Calculated values of minimum direct gap and effective electron mass are given for 8 crystals of space group R-3m. All calculations were carried out in VASP 6.6.1 at the TPSS level.

| crystal | minimum direct gap (eV) | electron mass (mₑ) |
|---|---|---|
| YInN2 | 1.759 | 0.168 |
| InAlN2 | 2.136 | 0.169 |
| YAlN2 | 2.104 | 0.312 |
| YGaN2 | 1.750 | 0.405 |
| Ca2NCl | 2.395 | 0.591 |
| ScInN2 | 2.364 | 0.689 |
| CuScO2 | 2.316 | 0.703 |
| CuPF4 | 0.685 | 1.223 |

No clear relation between minimum direct gap and effective electron mass is apparent in this table.